### Calculated distance to the site's neighbours and maximum atomic spin moment of manganese-doped crystals

Below are distance to the site's neighbours and maximum atomic spin moment of 11 manganese-doped crystals, calculated with PBEsol using the unnamed plane-wave code.

| crystal | crystal structure | defect | mean distance to neighbours (Å) | max. spin moment of an atom (μB) |
|---|---|---|---|---|
| FeAs2 | Pnnm | Mn-doped, cell of 24 atoms | 2.366 | 1.08 |
| TiNbSi4 | F222 | Mn-doped, cell of 36 atoms | 2.804 | 1.22 |
| TaCo3 | Cu3Au type | Mn-doped, cell of 32 atoms | 2.548 | 1.49 |
| TiIr3 | Cu3Au type | Mn-doped, cell of 32 atoms | 2.669 | 1.86 |
| W | bcc | Mn-doped, cell of 32 atoms | 2.708 | 1.90 |
| Ti2NbAl9 | C2/m | Mn-doped, cell of 36 atoms | 2.774 | 2.07 |
| Nb3Ir | Pm-3n | Mn-doped, cell of 32 atoms | 2.932 | 2.17 |
| TiAlRu2 | Heusler | Mn-doped, cell of 32 atoms | 2.565 | 2.42 |
| GaN | zinc blende | Mn-doped, cell of 32 atoms | 1.955 | 3.17 |
| Cu2ZnSnS4 | I-42m | Mn-doped, cell of 32 atoms | 2.250 | 3.18 |
| Au5Sn | R32 | Mn-doped, cell of 24 atoms | 2.893 | 4.10 |

No clear trend links distance to the site's neighbours to maximum atomic spin moment in this set. For the 3 entries that contain niobium, the mean distance to the site's neighbours comes to 2.837 Å, while the rest come to 2.494 Å. At the top of the range in distance to the site's neighbours stands Mn-doped Nb3Ir with 2.932 Å. At the bottom stands Mn-doped GaN with 1.955 Å.